# Calculated band gap, Poisson's ratio, bulk modulus and Young's modulus of crystals that contain selenium

This table summarises the band gap, Poisson's ratio, bulk modulus and Young's modulus of 8 crystals that contain selenium. The values are not measured but were calculated with r2SCAN+D3(BJ) in VASP.

| crystal | structure | band gap (eV) | Poisson's ratio | bulk modulus (GPa) | Young's modulus (GPa) |
|---|---|---|---|---|---|
| CdSe | zinc blende | 1.060 | 0.3755 | 54.4 | 40.6 |
| RuSe2 | CdI2 type | 0.000 | 0.3650 | 64.6 | 52.3 |
| WSe2 | R3m | 1.147 | 0.2172 | 53.2 | 90.3 |
| In2SeS | Cm | 1.521 | 0.2524 | 31.0 | 46.0 |
| RuSe2 | P6_3/mmc | 0.000 | 0.3262 | 53.2 | 55.5 |
| Cd2SeS | P-4m2 | 1.254 | 0.3785 | 59.0 | 43.0 |
| Se2C | rutile | 2.453 | 0.3228 | 5.5 | 5.8 |
| CdAsSe3 | R-3 | 1.335 | 0.2625 | 28.1 | 40.0 |

A higher bulk modulus is, for the most part, accompanied by a smaller band gap. Cd2SeS departs from this trend. Its bulk modulus is higher than that of RuSe2 (P6_3/mmc) (59.0 GPa against 53.2 GPa), yet its band gap is larger (1.254 eV against 0.000 eV).